The following table contains calculated values of band gap, electron affinity and ionisation energy for 12 films with (001) faces. The calculations were carried out in VASP 6.6.1 with revTPSS. The crystal structures used here had been relaxed beforehand with a different method, PBEsol.

| crystal | crystal structure | film | band gap (eV) | electron affinity (eV) | ionisation energy (eV) |
|---|---|---|---|---|---|
| GeO2(001) | rutile | 5.8 Å | 2.48 | 5.773 | 8.256 |
| SnS2(001) | Fd-3m | 10.4 Å | 1.05 | 4.949 | 5.999 |
| LiCl(001) | rock salt | 12.7 Å | 6.23 | 0.886 | 7.115 |
| NaClO3(001) | P2_1/m | 6.2 Å | 5.69 | 1.090 | 6.776 |
| CaF2(001) | Pnma | 13.9 Å | 6.79 | 0.890 | 7.682 |
| LiAlO2(001) | P4_12_12 | 11.0 Å | 4.03 | 2.284 | 6.316 |
| Na3AlP2(001) | Ibam | 4.5 Å | 0.93 | 1.886 | 2.813 |
| SnO2(001) | rutile | 4.8 Å | 0.69 | 5.548 | 6.239 |
| Ba2HfO4(001) | I4/mmm | 6.7 Å | 2.81 | 0.849 | 3.656 |
| HfO2(001) | rutile | 6.4 Å | 4.42 | 2.013 | 6.434 |
| Ba2ZnO3(001) | C2/c | 18.7 Å | 2.64 | 1.446 | 4.082 |
| ZnP2(001) | – | 14 Å, P at the surface | 1.56 | 3.468 | 5.028 |

The largest electron affinity in the table is found for GeO2(001) (5.773 eV), and the smallest electron affinity for Ba2HfO4(001) (0.849 eV). As a rule, crystals with a larger band gap are seen to have a smaller electron affinity, although there are exceptions. An exception to this tendency is formed by GeO2(001) and Na3AlP2(001). The band gap of GeO2(001) is larger (2.48 eV against 0.93 eV), yet its electron affinity (5.773 eV) is larger than that of Na3AlP2(001) (1.886 eV).